## Computed density of states near the Fermi level and net spin moment per atom for a set of films that contain nickel

We calculated the density of states near the Fermi level and net spin moment per atom of 8 films that contain nickel with r2SCAN, using VASP, and collect the results in the table below. The crystal structures used in these calculations had been relaxed beforehand with PBEsol.

| crystal | crystal structure | film | DOS within 0.2 eV of the Fermi level (states/eV per atom) | net moment per atom (μB) |
|---|---|---|---|---|
| FeNiB2(010) | P2_1/m | 6.0 Å | 0.5 | 0.3 |
| Mn2FeNi(110) | P4/mmm | 8.0 Å | 0.7 | 2.7 |
| AlNi3(311) | Cu3Au type | 5.3 Å | 0.8 | 0.3 |
| Ni2Cu3(110) | I4/mmm | 3.5 Å | 0.8 | 0.3 |
| FeNi2Ru(001) | – | 8 Å, Ru at the surface | 0.9 | 1.4 |
| NiCu(001) | C2/m | 12.7 Å | 0.9 | 0.2 |
| Ni2CuPt(001) | – | 8 Å, Pt at the surface | 1.0 | 0.4 |
| CoNiRu(010) | Pmm2 | 12.5 Å | 1.1 | 0.9 |

The density of states near the Fermi level and the net spin moment per atom vary largely independently of one another in the present data.